**A table of crystals that contain aluminium with their minimum direct gap and mean nearest-neighbour distance**

For this exercise, the minimum direct gap and mean nearest-neighbour distance of 9 crystals that contain aluminium were calculated with PBE+D4, using VASP 6.6.1, and collected in the table below.

```
crystal       structure  minimum direct gap (eV)  mean nearest-neighbour distance (Å)
AlP         zinc blende                      3.4                               2.3600
Al2AsP              R3m                      2.2                               2.3846
AlBN2             P-3m1                      2.0                               1.6556
Al2Ga2AsP3         Fmm2                      1.6                               2.3657
GaAlAs2          Pmc2_1                      1.1                               2.4490
AlGa2As3           Imm2                      1.0                               2.4512
InAlSb2           P-4m2                      0.5                               2.7138
AlGa4SbAs4         Imm2                      0.3                               2.4803
AlGaSbAs           P3m1                      0.3                               2.5102
```

Of all entries, InAlSb2 had the largest mean nearest-neighbour distance (2.7138 Å) and AlBN2 the smallest mean nearest-neighbour distance (1.6556 Å). When the crystals were compared by minimum direct gap and by mean nearest-neighbour distance, a larger minimum direct gap was mostly matched by a smaller mean nearest-neighbour distance. One exception was InAlSb2. Its minimum direct gap of 0.5 eV was larger than the 0.3 eV of AlGa4SbAs4, but its mean nearest-neighbour distance of 2.7138 Å was larger than the 2.4803 Å of AlGa4SbAs4.